## Calculated maximum atomic spin moments of crystals of three elements

For this report I calculated the maximum atomic spin moments of 8 crystals of three elements, using PBE in FLEUR MaX-R8.1, and the results are gathered in the table below. The crystal structures had already been relaxed with PBEsol before these calculations were done. The mean atomic mass is fixed by the formula, so it is not one of the calculated results.

| crystal | structure | max. spin moment of an atom (μB) | mean atomic mass (u) |
|---|---|---|---|
| CoNi8Pt3 | Pmmm | 1.84 | 92.81 |
| MnZnTe2 | R-3m | 3.69 | 93.88 |
| Mn3CuC | Pm-3m | 2.15 | 48.07 |
| BaFe4Sb12 | Im-3 | 0.49 | 107.17 |
| MnCo2Ge | Heusler | 2.95 | 61.36 |
| InFe3Ir4 | Pmmm | 3.10 | 131.40 |
| Fe3NiPt | P4mm | 2.85 | 84.26 |
| Li3LaMn2 | P6/mmm | 3.57 | 44.93 |

The mean atomic mass and the maximum atomic spin moment do not appear to be related in any obvious way here.